# Crystals of space group Pmm2 that contain phosphorus compared by band gaps

Here are 8 crystals of space group Pmm2 that contain phosphorus with their band gaps. The values come from HSE06 calculations run in VASP 6.6.1. The atomic positions and cells were relaxed with r2SCAN first, and the calculations here were run on those structures. Mean atomic mass is just worked out from the formula, so it isn't a computed result like the other columns.

| crystal | mean atomic mass (u) | band gap (eV) |
|---|---|---|
| BaPbPI | 126 | 0.58 |
| Mo2AsP | 74 | 0.00 |
| AlGaIn2SbP3 | 68 | 0.99 |
| Al3BAsP3 | 32 | 1.58 |
| AlInSbP | 74 | 0.88 |
| Al4As2PN | 38 | 1.48 |
| AlIn3SbP3 | 73 | 1.02 |
| Al3InAsP3 | 45 | 2.08 |

Going up in mean atomic mass, the band gap mostly goes down: a higher mean atomic mass tends to come with a smaller band gap. It doesn't hold for BaPbPI and Mo2AsP. With 126 u against 74 u, BaPbPI has the higher mean atomic mass of the two, yet its band gap (0.58 eV) is larger than that of Mo2AsP (0.00 eV). Al3InAsP3 has the largest band gap in the table (2.08 eV), and Mo2AsP has the smallest band gap (0.00 eV). Mo2AsP and AlIn3SbP3 have nearly the same mean atomic mass (74 u and 73 u), but clearly different values of band gap: 0.00 eV and 1.02 eV.